## Table of band gap, density, formation energy and lattice parameter c for crystals of space group P3m1 that contain iodine

The following 9 crystals of space group P3m1 that contain iodine were calculated with SCAN. The program was VASP. The table shows their band gap, density, formation energy and lattice parameter c.

```
crystal   band gap (eV)  density (g/cm³)  formation energy (eV/atom)   c (Å)
Mg2PI              2.54              3.4                     -0.9651  7.1400
Ca2PI              2.38              3.0                     -1.6104  8.0189
Ca2AsI             2.29              3.4                     -1.6031  8.0409
Ag2PbAsI           0.62              7.5                     -0.1532  8.1187
Ca2SbI             1.92              3.5                     -1.4301  8.1272
Ca2BiI             1.70              4.3                     -1.3114  8.1535
Pb2SbI             0.24              6.9                     -0.2842  8.8618
Sn2SbI             0.00              5.3                     -0.1104  8.9677
Ba2SbI             1.77              4.1                     -1.5690  9.1683
```

The density spans a range from 3.0 g/cm³ for Ca2PI to 7.5 g/cm³ for Ag2PbAsI. Crystals with a larger band gap tend to have a lower density. The rule is not strict. Not every pair follows this. Ag2PbAsI has a band gap of 0.62 eV, and Sn2SbI one of 0.00 eV. The density of Ag2PbAsI is higher, however, at 7.5 g/cm³ compared with 5.3 g/cm³. Consider the 4 crystals that contain calcium. Their mean density is 3.5 g/cm³. The remaining crystals average 5.4 g/cm³. Going down the group in the series Ca2PI 3.0 g/cm³, Ca2AsI 3.4 g/cm³, Ca2SbI 3.5 g/cm³, Ca2BiI 4.3 g/cm³, the density rises steadily.